Crystals of two elements: Debye temperature, density, band gap and volume per atom

We ran PBEsol+D3 calculations in GPAW 26.7.0 for 9 crystals of two elements, and the table gives their Debye temperature, density, band gap and volume per atom.

```
crystal             elastic Debye temperature (K)  density (g/cm³)  band gap (eV)  volume per atom (Å³)
SiC (zinc blende)                         1148.74            3.225            1.2                  10.3
BeSe (wurtzite)                            448.97            4.383            3.0                  16.7
BeSe (zinc blende)                         450.52            4.388            2.4                  16.6
BaS (rock salt)                            254.79            4.473            1.9                  31.4
BeSe (rock salt)                           527.14            5.140            0.0                  14.2
GaAs (zinc blende)                         328.90            5.306            0.5                  22.6
GeC (zinc blende)                          730.89            5.893            1.5                  11.9
SnC (zinc blende)                          474.95            6.908            0.9                  15.7
InN (zinc blende)                          362.68            7.018            0.0                  15.2
```

The volume per atom and the Debye temperature tend to move in opposite directions: a larger volume per atom usually comes with a lower Debye temperature. An exception appears with BeSe (zinc blende) (volume per atom 16.6 Å³, Debye temperature 450.52 K) and InN (volume per atom 15.2 Å³, Debye temperature 362.68 K): the crystal with the larger volume per atom, BeSe (zinc blende), has the higher Debye temperature. Of the crystals in the table, 3 contain carbon. Their mean Debye temperature is 784.86 K, and that of the others is 395.50 K. As usual for PBEsol+D3, the calculated band gaps are likely smaller than the measured ones.